For this table we took 6 crystals that contain germanium and ran HISS calculations in the unnamed plane-wave code to get their effective hole mass, density and volume per atom.

```
crystal      structure  hole mass (mₑ)  density (g/cm³)  volume per atom (Å³)
TiZn2GeO6           R3           2.981             5.98                  9.65
SrCaGe2O6         Pmma           0.928             5.85                 10.48
Ti4Ni3PtGe4      P-43m           0.616             7.77                 15.19
Ti4NiPt3Ge4      P-43m           0.574             9.43                 16.53
FeAg2GeSe4      Pmn2_1           0.395             5.45                 25.15
ZnGeSb2          I-42d           0.111             5.64                 28.09
```

Sorted by effective hole mass, the crystals came out in exactly the reverse of their order by volume per atom, with no exceptions. Averaged over the 3 crystals that contain titanium, the effective hole mass came to 1.390 mₑ, and over the rest to 0.478 mₑ. For effective hole mass, the range ran from 0.111 mₑ for ZnGeSb2 up to 2.981 mₑ for TiZn2GeO6.